### Results for crystals that contain nitrogen: c-axis product of resistivity and mean free path, mean nearest-neighbour distance, density of states near the Fermi level and basal-plane Drude plasma energy

The c-axis product of resistivity and mean free path, mean nearest-neighbour distance, density of states near the Fermi level and basal-plane Drude plasma energy of 6 crystals that contain nitrogen follow, all computed in VASP 6.6.1 with PBE.

```
crystal          c-axis product of resistivity and mean free path (×10⁻¹⁶ Ω m²)  mean nearest-neighbour distance (Å)  DOS within 0.2 eV of the Fermi level (states/eV per atom)  basal-plane Drude plasma energy (eV)
TiN (rock salt)                                                            6.03                               2.1245                                                      0.426                                   7.7
VMo2N3 (R32)                                                               6.05                               2.1335                                                      0.547                                   5.6
ZrTi2N3 (P-3m1)                                                            7.26                               2.1696                                                      0.377                                   6.6
Hf2NbN3 (P-3m1)                                                            9.83                               2.2326                                                      0.339                                   8.4
TaNbCN (R3m)                                                              20.65                               2.1960                                                      0.291                                   7.8
Ta2NbN3 (P-6)                                                             36.77                               2.0899                                                      0.108                                   3.2
```

Of all entries, Ta2NbN3 shows the smallest mean nearest-neighbour distance, 2.0899 Å, and Hf2NbN3 the largest mean nearest-neighbour distance, 2.2326 Å. As a rule, where the basal-plane Drude plasma energy is higher, the mean nearest-neighbour distance is larger too. Compare TiN with VMo2N3: the basal-plane Drude plasma energy of TiN is higher at 7.7 eV (against 5.6 eV), but its mean nearest-neighbour distance of 2.1245 Å is smaller than the 2.1335 Å of VMo2N3.